Results for films that contain oxygen: mean nearest-neighbour distance and surface energy

Each of the 18 films that contain oxygen below is given with its mean nearest-neighbour distance and surface energy. These were calculated with LDA in VASP.

```json
[
  {"crystal": "SrO(110)", "crystal structure": "rock salt", "film": "7.2 Å", "mean nearest-neighbour distance (Å)": 2.3537, "surface energy (J/m²)": 1.32},
  {"crystal": "Gd2O3(0001)", "crystal structure": "P-3m1", "film": "5.8 Å", "mean nearest-neighbour distance (Å)": 2.2828, "surface energy (J/m²)": 1.05},
  {"crystal": "LaLuO3(100)", "crystal structure": "Pnma", "film": "8.8 Å", "mean nearest-neighbour distance (Å)": 2.1577, "surface energy (J/m²)": 1.31},
  {"crystal": "MgO(001)", "crystal structure": "rock salt", "film": "4.2 Å", "mean nearest-neighbour distance (Å)": 2.0815, "surface energy (J/m²)": 1.17},
  {"crystal": "MgSnO3(0001)", "crystal structure": "R-3", "film": "13.9 Å", "mean nearest-neighbour distance (Å)": 1.9932, "surface energy (J/m²)": 1.17},
  {"crystal": "Mg2ZnO3(10-10)", "crystal structure": "P-3m1", "film": "7.7 Å", "mean nearest-neighbour distance (Å)": 1.9412, "surface energy (J/m²)": 2.97},
  {"crystal": "Li2NbBiO6(11-20)", "crystal structure": "R-3", "film": "7.7 Å", "mean nearest-neighbour distance (Å)": 1.9160, "surface energy (J/m²)": 1.33},
  {"crystal": "ScAlO3(11-20)", "crystal structure": "R-3", "film": "10.0 Å", "mean nearest-neighbour distance (Å)": 1.8880, "surface energy (J/m²)": 1.78},
  {"crystal": "Mg3ZnO4(11-20)", "crystal structure": "P3m1", "film": "4.8 Å", "mean nearest-neighbour distance (Å)": 1.8875, "surface energy (J/m²)": 1.52},
  {"crystal": "Ta2O5(110)", "crystal structure": "Cmmm", "film": "3.7 Å", "mean nearest-neighbour distance (Å)": 1.8814, "surface energy (J/m²)": 0.78},
  {"crystal": "TiO2(001)", "crystal structure": "P4_2/mnm", "film": "4.4 Å", "mean nearest-neighbour distance (Å)": 1.8532, "surface energy (J/m²)": 2.35},
  {"crystal": "Ga2O3(100)", "crystal structure": "C2/m", "film": "5.9 Å", "mean nearest-neighbour distance (Å)": 1.8502, "surface energy (J/m²)": 0.71},
  {"crystal": "VRuO4(010)", "crystal structure": "P2_1/c", "film": "7.1 Å", "mean nearest-neighbour distance (Å)": 1.8311, "surface energy (J/m²)": 1.58},
  {"crystal": "AlGaO3(001)", "crystal structure": "C2/m", "film": "16.5 Å", "mean nearest-neighbour distance (Å)": 1.8298, "surface energy (J/m²)": 2.40},
  {"crystal": "VO2(100)", "crystal structure": "rutile", "film": "11.3 Å", "mean nearest-neighbour distance (Å)": 1.8268, "surface energy (J/m²)": 0.99},
  {"crystal": "HfSiO4(010)", "crystal structure": "Cmmm", "film": "6.5 Å", "mean nearest-neighbour distance (Å)": 1.8139, "surface energy (J/m²)": 1.31},
  {"crystal": "SiO2(001)", "crystal structure": "P4_12_12", "film": "5.2 Å", "mean nearest-neighbour distance (Å)": 1.5661, "surface energy (J/m²)": 2.29},
  {"crystal": "CO2(100)", "crystal structure": "P4_12_12", "film": "4.0 Å", "mean nearest-neighbour distance (Å)": 1.2414, "surface energy (J/m²)": -0.14}
]
```

The surface energy does not follow the mean nearest-neighbour distance in any clear way. SrO(110) has the largest mean nearest-neighbour distance in the table, 2.3537 Å. CO2(100) has the smallest mean nearest-neighbour distance, 1.2414 Å. For mean nearest-neighbour distance, Mg2ZnO3(10-10) and Li2NbBiO6(11-20) are close, at 1.9412 Å and 1.9160 Å. For surface energy they are far apart, at 2.97 J/m² and 1.33 J/m².